**Calculated minimum direct gaps of crystals that contain gallium**

The following table reports calculated minimum direct gaps for 10 crystals that contain gallium, obtained with SCAN in GPAW. The crystal structures used in these calculations had been relaxed beforehand with r2SCAN. Unlike the other columns, the mean atomic mass does not result from the calculations and is obtained from the formula alone.

<table>
<tr><th>crystal</th><th>minimum direct gap (eV)</th><th>mean atomic mass (u)</th></tr>
<tr><td>GaInCu2S4 (I-42m)</td><td>0.53</td><td>55.0</td></tr>
<tr><td>Ga2CuPS2 (I-4m2)</td><td>0.74</td><td>49.7</td></tr>
<tr><td>GaBP2 (P3m1)</td><td>0.85</td><td>35.6</td></tr>
<tr><td>Ga4I7 (R-3m)</td><td>1.04</td><td>106.1</td></tr>
<tr><td>ZnGaNO (Pmc2_1)</td><td>1.63</td><td>41.3</td></tr>
<tr><td>YGa2BN4 (P3m1)</td><td>2.13</td><td>36.9</td></tr>
<tr><td>GaIn3H12 (R-3m)</td><td>2.24</td><td>26.6</td></tr>
<tr><td>Li2GaInS4 (I-42m)</td><td>2.48</td><td>40.8</td></tr>
<tr><td>AlGa2BN4 (Pm)</td><td>3.04</td><td>29.2</td></tr>
<tr><td>GaAlN2 (P-4m2)</td><td>3.43</td><td>31.2</td></tr>
</table>

For the majority of entries, a crystal whose mean atomic mass is higher than that of another has a smaller minimum direct gap. Comparing Ga4I7 and Ga2CuPS2 shows a deviation from this behaviour, since Ga4I7 combines a higher mean atomic mass (106.1 u against 49.7 u) with a minimum direct gap that is larger (1.04 eV against 0.74 eV).

A similar inversion also appears for ZnGaNO relative to GaBP2: its mean atomic mass is higher (41.3 u against 35.6 u), while its minimum direct gap of 1.63 eV is larger than the value of 0.85 eV obtained for GaBP2. With a minimum direct gap of 3.43 eV, GaAlN2 stands at the upper end of the range, while GaInCu2S4, at 0.53 eV, marks the lower end. For the 4 crystals that contain nitrogen, we obtain a mean minimum direct gap of 2.56 eV, while the rest average 1.31 eV.